Calculated volume per atom, band gap and formation energy for crystals of four elements

Calculated with RPBE in SIESTA: volume per atom, band gap and formation energy of 13 crystals of four elements. The formula alone gives the mean atomic mass. It is not an output of the calculations.

| crystal | structure | mean atomic mass (u) | volume per atom (Å³) | band gap (eV) | formation energy (eV/atom) |
|---|---|---|---|---|---|
| MgAlInS4 | Imma | 42.0 | 21.9 | 1.729 | -0.969 |
| AlGaIn2O6 | R3 | 42.2 | 11.7 | 1.608 | -1.840 |
| Ta2NbVO10 | Pm | 47.6 | 14.1 | 1.536 | -2.633 |
| HfNi2SnO6 | R3 | 51.1 | 11.9 | 1.239 | -1.582 |
| HfTiNi2O6 | R3 | 44.0 | 11.2 | 1.164 | -2.105 |
| VZn4AlO8 | P2/m | 33.4 | 10.8 | 0.813 | -1.771 |
| Pb2BiAsS6 | C2/m | 89.1 | 26.3 | 0.000 | -0.176 |
| CdNiPCl | I-4m2 | 59.4 | 20.3 | 0.000 | -0.033 |
| Zr2HfTiN4 | P4/mmm | 58.1 | 11.7 | 0.000 | -1.730 |
| Mg3In3SiGe | P1 | 64.8 | 24.7 | 0.000 | 0.042 |
| Co2Pt2Si3Ge | Pm | 83.1 | 14.2 | 0.000 | -0.494 |
| GeBiSbS4 | I-4m2 | 75.9 | 25.7 | 0.000 | -0.111 |
| Si2Ge4SnPb | Cm | 84.1 | 27.7 | 0.000 | 0.130 |

Si2Ge4SnPb has the highest formation energy in the table, 0.130 eV/atom. Ta2NbVO10 has the lowest, -2.633 eV/atom. As a rule, where the formation energy is higher, the volume per atom is larger too.

The tendency does not always hold. For VZn4AlO8, the formation energy is higher than for Ta2NbVO10 (-1.771 eV/atom against -2.633 eV/atom), and still its volume per atom is smaller (10.8 Å³ against 14.1 Å³). Of the crystals listed, 5 contain oxygen. For them the formation energy averages -1.986 eV/atom. The remaining crystals average -0.418 eV/atom.

Calculated with RPBE, band gaps are mostly smaller than measured.